# Results for crystals that contain hafnium: Young's modulus and heat capacity at 300 K

For 12 crystals that contain hafnium, the table gives the Young's modulus and heat capacity at 300 K as we calculate them with PBEsol, using VASP.

```
crystal       structure  Young's modulus (GPa)  isobaric heat capacity at 300 K (J/(K·mol of atoms))
HfPdSi     half-Heusler                  171.6                                                    23
HfAl               Cmcm                  191.8                                                    23
HfRh3        Cu3Au type                  324.4                                                    25
Ba2HfTiO6         Fm-3m                  272.9                                                    21
ZrHf2C2N           I4mm                  476.6                                                    19
HfSnSe           P4/nmm                  143.1                                                    25
Hf2Ge            I4/mcm                  244.8                                                    24
Hf2Cd            I4/mmm                  120.6                                                    25
HfMoC2            P-3m1                  394.9                                                    20
ScHf3N4           Pm-3m                  448.2                                                    20
Hf2Au            I4/mmm                  162.3                                                    25
HfTiB4             Pmmm                  583.3                                                    15
```

The Young's modulus is highest for HfTiB4, at 583.3 GPa, and lowest for Hf2Cd, at 120.6 GPa. As a tendency, the table pairs a higher heat capacity at 300 K with a lower Young's modulus. HfRh3 and HfPdSi go against this tendency: HfRh3 has the higher heat capacity at 300 K (25 J/(K·mol of atoms) against 23 J/(K·mol of atoms)), yet its Young's modulus is higher, 324.4 GPa against 171.6 GPa.